# Net spin moment per atom and density of states near the Fermi level for a set of films that contain iron

What follows is a table of 11 films that contain iron with their net spin moment per atom and density of states near the Fermi level, each value calculated with r2SCAN in the unnamed plane-wave code. The geometries come from an earlier relaxation with PBEsol, not from these calculations.

| crystal | crystal structure | film | net moment per atom (μB) | DOS within 0.2 eV of the Fermi level (states/eV per atom) |
|---|---|---|---|---|
| Mn2Fe2Co(010) | Cm | 4.8 Å | 2.94 | 0.8 |
| MnFe2Co(110) | P4mm | 5.9 Å | 2.67 | 0.8 |
| Fe3NiRu(100) | – | 12 Å, Ru at the surface | 2.00 | 0.7 |
| Fe4Ni(100) | – | 12 Å, Fe at the surface | 2.40 | 0.6 |
| Fe3Sn(110) | Fm-3m | 6.3 Å | 2.00 | 0.6 |
| CaFe2As2(100) | I4/mmm | 7.9 Å | 0.91 | 0.5 |
| Fe2Ni3PdB3(010) | – | 8 Å, Pd at the surface | 0.59 | 0.5 |
| FeCoB2(100) | I-4m2 | 7.3 Å | 0.58 | 0.5 |
| Fe2B(101) | I4/mcm | 8.0 Å | 1.59 | 0.4 |
| Mg3Fe3Br2F10(100) | – | 10 Å, Br at the surface | 0.65 | 0.4 |
| Fe2MoB4(001) | Immm | 12.5 Å | 0.42 | 0.4 |

Mn2Fe2Co(010) comes out with the largest net spin moment per atom in the table (2.94 μB), and Fe2MoB4(001) with the smallest net spin moment per atom (0.42 μB). The density of states near the Fermi level follows the net spin moment per atom fairly well, in the sense that crystals whose net spin moment per atom is larger mostly have a higher density of states near the Fermi level too. Fe2B(101) and Fe2Ni3PdB3(010) go against the trend. With a net spin moment per atom of 1.59 μB, Fe2B(101) lies above Fe2Ni3PdB3(010) at 0.59 μB, while its density of states near the Fermi level is lower, at 0.4 states/eV per atom against 0.5 states/eV per atom. If you separate out the 4 crystals that contain boron, their mean net spin moment per atom is 0.80 μB, against 1.94 μB for the remaining ones.